Below are 14 films that contain magnesium. For each one the table gives the ionisation energy, band gap and electron affinity, as calculated with LDA in SIESTA 5.4.2. Structure relaxation was done separately, with PBEsol, ahead of the calculations reported here.

| crystal | crystal structure | film | ionisation energy (eV) | band gap (eV) | electron affinity (eV) |
|---|---|---|---|---|---|
| Mg2Si(111) | – | 15 Å, Mg at the surface | 3.1 | 0.467 | 2.7 |
| Mg3Zn2O5(100) | C2/m | 13.0 Å | 4.2 | 0.286 | 4.0 |
| Mg5TeS4(100) | I-4m2 | 4.1 Å | 4.6 | 1.321 | 3.2 |
| MgZnO2(100) | Pmmn | 9.0 Å | 4.8 | 0.968 | 3.9 |
| Mg2SeS(010) | Pmmn | 16.0 Å | 5.1 | 1.786 | 3.3 |
| Mg2SiSnN4(100) | I-4 | 9.4 Å | 5.3 | 0.150 | 5.1 |
| MgSiP2(010) | Pna2_1 | 8.1 Å | 5.6 | 1.547 | 4.0 |
| Mg2Zn3CdO6(10-10) | P31m | 5.0 Å | 5.8 | 1.931 | 3.9 |
| MgAlGaO4(11-20) | R3m | 6.3 Å | 6.5 | 2.545 | 3.9 |
| MgGeO3(001) | C2/m | 12.5 Å | 6.6 | 2.348 | 4.3 |
| MgSiO3(100) | C2/m | 20.7 Å | 6.8 | 3.124 | 3.7 |
| MgV2O6(110) | C2/m | 13.0 Å | 7.7 | 2.146 | 5.5 |
| MgTa2O6(001) | P4_2/mnm | 9.2 Å | 7.7 | 2.489 | 5.2 |
| MgF2(110) | – | 10 Å, F at the surface | 9.0 | 5.659 | 3.3 |

The largest band gap in the table belongs to MgF2(110) (5.659 eV). The smallest band gap belongs to Mg2SiSnN4(100) (0.150 eV). On the whole, ionisation energy and band gap go together here: where the ionisation energy is higher, the band gap is usually larger too. Exceptions exist. For Mg2SiSnN4(100), the ionisation energy is 5.3 eV and the band gap 0.150 eV, for Mg5TeS4(100) they are 4.6 eV and 1.321 eV, so the ionisation energy of Mg2SiSnN4(100) is higher while its band gap is smaller.